This table holds the lattice parameter c and effective electron mass that I calculated for 7 crystals of space group Cmcm that contain bromine. The calculations were done with r2SCAN in GPAW.

```
crystal   c (Å)  electron mass (mₑ)
InBr      4.558                 0.2
TlCu2Br3  5.145                 0.6
Cu2AgBr3  4.876                 0.3
AgBr      4.098                 0.2
CsCu2Br3  5.800                 0.4
NaBr      4.221                 0.4
NaCu2Br3  5.025                 0.4
```

The largest lattice parameter c in the table belongs to CsCu2Br3 (5.800 Å), the smallest to AgBr (4.098 Å). In most cases I see a larger effective electron mass go along with a larger lattice parameter c. Cu2AgBr3 and NaBr are an exception. Cu2AgBr3 has the larger lattice parameter c (4.876 Å against 4.221 Å). Yet its effective electron mass is smaller, at 0.3 mₑ against 0.4 mₑ. I separated the 4 crystals that contain copper from the rest. Their mean lattice parameter c is 5.212 Å, that of the rest 4.292 Å.